**The density and mean nearest-neighbour distance of crystals that contain arsenic**

In the following table I have gathered the density and mean nearest-neighbour distance of 11 crystals that contain arsenic, which were obtained from PBEsol calculations carried out in VASP. The column for mean atomic mass follows from the formula alone and is therefore not a calculated result.

```
crystal              density (g/cm³)  mean atomic mass (u)  mean nearest-neighbour distance (Å)
Cs4MnAs2Cl12 (R-3m)            3.554                  61.1                                 2.64
Mg3BiAs2P (P-6m2)              3.755                  66.1                                 2.56
Al4Ga2As5N (P3m1)              4.220                  53.0                                 2.32
VZn2AsO7 (Cm)                  4.646                  33.5                                 1.77
AlGa2In3As6 (C2)               5.238                  80.0                                 2.51
Ga2InSbAs2 (P3m1)              5.485                  87.6                                 2.54
GaIn6As6N (R3m)                5.607                  87.3                                 2.51
Ga6AsN5 (P3m1)                 6.068                  46.9                                 1.99
As4Te3 (C2/m)                  6.488                  97.5                                 2.77
AgSbAsI (Pmc2_1)               6.620                 107.9                                 2.68
Nb3As (Pm-3n)                  8.957                  88.4                                 2.62
```

Of all the crystals in the table, Nb3As has the highest density at 8.957 g/cm³, while Cs4MnAs2Cl12 has the lowest density at 3.554 g/cm³. In most cases, the crystals with a higher density are also the ones whose mean atomic mass is higher, so the two properties tend to rise together. One exception can be seen when comparing VZn2AsO7 with Cs4MnAs2Cl12. Although VZn2AsO7 has the higher density (4.646 g/cm³ against 3.554 g/cm³), its mean atomic mass of 33.5 u is lower than that of Cs4MnAs2Cl12, which is 61.1 u. It may seem surprising that Cs4MnAs2Cl12 is less dense than VZn2AsO7 even though its atoms are heavier. The explanation is that each atom of Cs4MnAs2Cl12 occupies 28.57 Å³, against 11.98 Å³ for VZn2AsO7, and since density is mean atomic mass over volume per atom, the extra space more than makes up for the heavier atoms.